Crystals that contain chromium: maximum atomic spin moment and density of states near the Fermi level

In this section we compare 6 crystals that contain chromium. With WC in SIESTA, we calculate their maximum atomic spin moment and density of states near the Fermi level, which the table lists. The calculations use crystal structures that we relax beforehand with PBEsol.

```
crystal	structure	max. spin moment of an atom (μB)	DOS within 0.2 eV of the Fermi level (states/eV per atom)
Ti4CrAlN2	P-6m2	2.43	0.64
Sr2CrWO6	Fm-3m	2.21	0.15
CrCdSe2	R3m	3.97	0.51
Cr2NiS4	C2/m	2.37	0.48
TiCr2MoN4	P2/m	2.37	0.49
CrN	rock salt	2.13	1.20
```

For this set of crystals, knowing the density of states near the Fermi level tells us little about the maximum atomic spin moment. CrCdSe2 has the largest maximum atomic spin moment in the table (3.97 μB), and CrN has the smallest maximum atomic spin moment (2.13 μB). The calculations leave open whether each crystal can be made. Some of them are known only on paper.